Change in volume per atom, distance to the site's neighbours and substitution energy of zinc-doped crystals that contain platinum from calculation

The table lists 8 zinc-doped crystals that contain platinum with their change in volume per atom, distance to the site's neighbours and substitution energy, calculated with MACE-MPA-0 in MACE.

| crystal | crystal structure | defect | change in volume (%) | mean distance to neighbours (Å) | substitution energy (eV) |
|---|---|---|---|---|---|
| LiGa2Pt | Heusler | Zn-doped, cell of 32 atoms | -0.367 | 2.663 | -0.1 |
| Al3Cu2PtIr2 | Cmm2 | Zn-doped, cell of 32 atoms | -0.014 | 2.702 | 0.2 |
| AlPt2 | Pnma | Zn-doped, cell of 24 atoms | 0.045 | 2.710 | 1.4 |
| AuPt3 | Cmmm | Zn-doped, cell of 32 atoms | -0.851 | 2.786 | -1.7 |
| TiPt | Pmma | Zn-doped, cell of 32 atoms | -0.057 | 2.807 | 1.4 |
| PtRhW6 | P4/mmm | Zn-doped, cell of 32 atoms | -0.337 | 2.809 | 1.2 |
| Al3Pt2 | P-3m1 | Zn-doped, cell of 45 atoms | 0.216 | 2.821 | 0.9 |
| LuScPt2Bi2 | R3m | Zn-doped, cell of 24 atoms | 0.950 | 2.920 | 2.6 |

Zn-doped LuScPt2Bi2 has the highest substitution energy in the table, 2.6 eV, and Zn-doped AuPt3 the lowest, -1.7 eV. Comparing any two crystals, the one with the larger change in volume per atom usually has the higher substitution energy too.

Zn-doped Al3Pt2 and Zn-doped TiPt go against this tendency: Zn-doped Al3Pt2 has the larger change in volume per atom (0.216 % against -0.057 %), yet its substitution energy, 0.9 eV, is lower than that of Zn-doped TiPt, 1.4 eV. Another exception is Zn-doped Al3Cu2PtIr2 compared with Zn-doped PtRhW6. Although Zn-doped Al3Cu2PtIr2 has the larger change in volume per atom, -0.014 % against -0.337 % for Zn-doped PtRhW6, it has a lower substitution energy: 0.2 eV against 1.2 eV.